# Films with (11-20) faces: electron affinity, mean nearest-neighbour distance and band gap

This table contains electron affinity, mean nearest-neighbour distance and band gap of 10 films with (11-20) faces. The values come from r2SCAN calculations run in the unnamed plane-wave code.

| crystal | crystal structure | film | electron affinity (eV) | mean nearest-neighbour distance (Å) | band gap (eV) |
|---|---|---|---|---|---|
| ScInCdO4(11-20) | R3m | 5.1 Å | 3.73 | 2.04 | 1.8 |
| MgZnO2(11-20) | P3m1 | 6.5 Å | 3.16 | 1.90 | 2.7 |
| InCdSbS(11-20) | R3m | 11.0 Å | 3.96 | 2.59 | 1.2 |
| KBrO3(11-20) | R3m | 17.8 Å | 2.26 | 1.89 | 4.4 |
| Mg2ZnCdO4(11-20) | P3m1 | 6.6 Å | 3.67 | 1.94 | 2.2 |
| CdS(11-20) | wurtzite | 6.3 Å | 3.88 | 2.48 | 2.4 |
| Al3As2P(11-20) | P3m1 | 4.0 Å | 3.61 | 2.34 | 2.5 |
| K2PtC2(11-20) | P-3m1 | 10.4 Å | 1.47 | 2.03 | 0.8 |
| Zn2BeTeSe2(11-20) | P3m1 | 9.9 Å | 3.37 | 2.34 | 2.5 |
| BaSb2O6(11-20) | P-31m | 5.4 Å | 3.19 | 1.98 | 3.3 |

The largest electron affinity in the table belongs to InCdSbS(11-20) (3.96 eV), the smallest to K2PtC2(11-20) (1.47 eV). Mean nearest-neighbour distance and electron affinity tend to move together here. Crystals with a larger mean nearest-neighbour distance mostly show a larger electron affinity. Compared with MgZnO2(11-20), K2PtC2(11-20) has a larger mean nearest-neighbour distance (2.03 Å against 1.90 Å) but a smaller electron affinity (1.47 eV against 3.16 eV), contrary to the tendency. Separating the 4 crystals that contain cadmium from the others gives mean electron affinities of 3.81 eV and 2.84 eV, respectively. The mean nearest-neighbour distance of ScInCdO4(11-20) (2.04 Å) is close to that of K2PtC2(11-20) (2.03 Å), while their electron affinities are 3.73 eV and 1.47 eV.